What this table holds is the elastic constant C44 and Poisson's ratio of 8 crystals that contain silver. None of it is measured: every value comes from PET-OMat-S calculations run in UPET.

```
crystal,structure,C44 (GPa),Poisson's ratio
Cu2Ag7Sn3,P3m1,7.6,0.4559
AgAu2Sb,P-6m2,24.8,0.4387
AgSe3,Im-3m,9.7,0.3961
Co5NiAg6,P3m1,29.1,0.3520
Al7Ag,R-3m,27.9,0.3395
Al2Ni2Ag,R-3m,52.0,0.3354
ZnAg2GeTe4,I-4,20.8,0.3318
TiAl2Ag,P-6m2,69.9,0.2815
```

Cu2Ag7Sn3 comes out with the highest Poisson's ratio in the table, 0.4559, while TiAl2Ag has the lowest, 0.2815. If you sort by Poisson's ratio, the elastic constants C44 tend to drop as you go, so a higher Poisson's ratio mostly goes with a lower elastic constant C44. An exception is Co5NiAg6: its Poisson's ratio is higher than that of ZnAg2GeTe4 (0.3520 against 0.3318), yet its elastic constant C44 is higher (29.1 GPa against 20.8 GPa).